Table of Poisson's ratio and Debye temperature for a set of crystals of three elements

The table below lists the Poisson's ratio and Debye temperature of 14 crystals of three elements, all calculated with PBEsol+D3(BJ) in GPAW 26.7.0.

| crystal | Poisson's ratio | elastic Debye temperature (K) |
|---|---|---|
| Hg2SeS (P-4m2) | 0.40 | 141.0 |
| CsSnAs (P6_3mc) | 0.25 | 187.8 |
| Cd2SeS (P-4m2) | 0.39 | 192.3 |
| TlCuS2 (P-4m2) | 0.37 | 219.0 |
| GaInSe2 (P4/mmm) | 0.35 | 230.1 |
| Sr4Te3S (Pm-3m) | 0.25 | 238.4 |
| NaCdF3 (cubic perovskite) | 0.37 | 287.2 |
| Sr4TeS3 (Pm-3m) | 0.24 | 299.5 |
| GaInN2 (P-4m2) | 0.32 | 460.2 |
| B2SbAs (P-4m2) | 0.17 | 559.7 |
| GaBP2 (R3m) | 0.22 | 599.4 |
| GaAl3N4 (P-43m) | 0.27 | 795.1 |
| B2AsP (P-4m2) | 0.15 | 830.7 |
| B12AsP (R3m) | 0.15 | 1203.9 |

The highest Debye temperature belongs to B12AsP and the lowest Debye temperature to Hg2SeS, with 1203.9 K and 141.0 K respectively. The Poisson's ratio and the Debye temperature pull in opposite directions. A higher Poisson's ratio usually means a lower Debye temperature. An exception to this trend shows up with NaCdF3 and CsSnAs. Although NaCdF3 has the higher Poisson's ratio of the two (0.37 against 0.25), its Debye temperature is higher, at 287.2 K against 187.8 K. For the 3 entries that contain phosphorus, the mean Debye temperature comes to 878.0 K, while the remaining crystals average 328.2 K.